The following table covers 19 crystals of space group P4/mmm. Their Fermi velocity and density of states near the Fermi level are not measured values but results of MS2 calculations that I carried out with VASP 6.6.1. I obtained the mean atomic mass from the formula, not from the calculations.

| crystal | mean Fermi velocity (×10⁵ m/s) | mean atomic mass (u) | DOS within 0.2 eV of the Fermi level (states/eV per atom) |
|---|---|---|---|
| TiTaRu2 | 3.415 | 108 | 0.681 |
| TiIn | 3.920 | 81 | 0.724 |
| Co2AgIr | 4.320 | 104 | 0.683 |
| HfVCN | 4.501 | 64 | 0.603 |
| TiRu2Mo | 4.632 | 86 | 0.685 |
| NbRu2Mo | 4.641 | 98 | 1.073 |
| ZrVN2 | 5.869 | 43 | 0.279 |
| ZrCrN2 | 6.029 | 43 | 0.326 |
| HfWCN | 6.392 | 97 | 0.499 |
| TaNbW2 | 7.018 | 160 | 0.649 |
| ZnNi | 7.193 | 62 | 0.317 |
| CdSnSe2 | 7.448 | 97 | 0.188 |
| Zr2SN | 8.041 | 57 | 0.516 |
| Hf2SN | 8.481 | 101 | 0.480 |
| HfTaCN | 9.169 | 96 | 0.311 |
| Hg2Pt | 9.456 | 199 | 0.323 |
| CuAg | 10.056 | 86 | 0.285 |
| ZnPd | 10.674 | 86 | 0.216 |
| Ag3Au | 11.711 | 130 | 0.280 |

The Fermi velocity is highest for Ag3Au and lowest for TiTaRu2, with values of 11.711 ×10⁵ m/s and 3.415 ×10⁵ m/s. Crystals with a higher Fermi velocity mostly have a lower density of states near the Fermi level. Compared with ZrVN2, Hf2SN has a higher Fermi velocity, 8.481 ×10⁵ m/s against 5.869 ×10⁵ m/s. Its density of states near the Fermi level, however, is higher: 0.480 states/eV per atom for Hf2SN and 0.279 states/eV per atom for ZrVN2. NbRu2Mo and TiTaRu2 also depart from the tendency. Although the Fermi velocity of NbRu2Mo is higher, at 4.641 ×10⁵ m/s compared with 3.415 ×10⁵ m/s for TiTaRu2, its density of states near the Fermi level (1.073 states/eV per atom) is higher than that of TiTaRu2 (0.681 states/eV per atom). TiRu2Mo and NbRu2Mo are almost alike in Fermi velocity, at 4.632 ×10⁵ m/s and 4.641 ×10⁵ m/s, while their density of states near the Fermi level differs clearly, being 0.685 states/eV per atom for TiRu2Mo and 1.073 states/eV per atom for NbRu2Mo.

Calculations of this kind do not show whether all of these crystals can be made, and some of them exist only on paper.